The table contains 14 crystals of space group P4/mmm that contain oxygen together with their density, volume per atom and formation energy, which were calculated with PBEsol in VASP. The column with the mean atomic mass was added from the formulas and was not an output of the calculations.

| crystal | mean atomic mass (u) | density (g/cm³) | volume per atom (Å³) | formation energy (eV/atom) |
|---|---|---|---|---|
| LiAgO | 44 | 6.196 | 11.685 | -0.95 |
| CsNb2InO7 | 50 | 5.461 | 15.080 | -2.21 |
| LiInO | 46 | 5.772 | 13.210 | -1.18 |
| Sr4TiNb2PbO12 | 49 | 5.912 | 13.810 | -2.73 |
| Sr3HfNb2O9 | 51 | 6.453 | 13.230 | -3.13 |
| Zr2AuBiO6 | 68 | 8.368 | 13.581 | -2.12 |
| NaSn2BiO6 | 57 | 7.142 | 13.145 | -1.53 |
| K2TiMoO6 | 32 | 4.417 | 11.955 | -2.37 |
| Sr2IrSnO6 | 58 | 7.513 | 12.867 | -1.94 |
| CsNb2BiO7 | 58 | 6.274 | 15.393 | -2.34 |
| CaTi2PbO6 | 44 | 6.227 | 11.707 | -2.81 |
| Ca2MnCuO6 | 29 | 4.693 | 10.425 | -1.86 |
| SrNb2SnO6 | 49 | 6.239 | 12.992 | -2.50 |
| La2ScGaO6 | 49 | 6.580 | 12.328 | -3.10 |

The largest volume per atom in the table was found for CsNb2BiO7, at 15.393 Å³, while the smallest volume per atom was that of Ca2MnCuO6, at 10.425 Å³. Crystals with a larger volume per atom tended to have a higher mean atomic mass as well.

An exception to this was Sr4TiNb2PbO12: its volume per atom (13.810 Å³) was larger than that of Sr2IrSnO6 (12.867 Å³), but its mean atomic mass (49 u) was lower than that of Sr2IrSnO6 (58 u). Splitting the table into the 5 crystals that contain niobium and the rest gave a mean volume per atom of 14.101 Å³ for the first group and 12.323 Å³ for the second.